**Crystals that contain selenium and their density, shear modulus, maximum zone-centre phonon frequency without LO shift and bulk modulus**

The density, shear modulus, maximum zone-centre phonon frequency without LO shift and bulk modulus shown here for 8 crystals that contain selenium were not measured but calculated, with LDA as implemented in SIESTA 5.4.2.

```
crystal           density (g/cm³)  shear modulus (GPa)  max. phonon at Γ, no LO shift (cm⁻¹)  bulk modulus (GPa)
InSe (rock salt)            6.571                18.96                                104.79                61.3
AlGaSe3 (R-3)               5.385                29.85                                322.48                80.3
CdPbSe2 (R-3m)              8.001                29.50                                160.46                69.2
TaSnSe4 (P2/m)              7.133                24.13                                220.42                45.2
CsLiSe (P4/nmm)             4.555                14.76                                372.39                25.1
MgZnSe2 (Pmc2_1)            4.278                19.01                                304.55                59.4
Cd2HgSeS2 (P3m1)            6.206                14.06                                300.16                65.5
LiAl2AgSe4 (I-4)            4.372                17.43                                377.70                52.8
```

On the whole, the density decreased as the maximum zone-centre phonon frequency without LO shift increased, so that crystals with a higher maximum zone-centre phonon frequency without LO shift mostly had a lower density. A comparison of CsLiSe and MgZnSe2 gave a contrary result: CsLiSe had a higher maximum zone-centre phonon frequency without LO shift (372.39 cm⁻¹, against 304.55 cm⁻¹ for MgZnSe2), but its density was higher (4.555 g/cm³, against 4.278 g/cm³).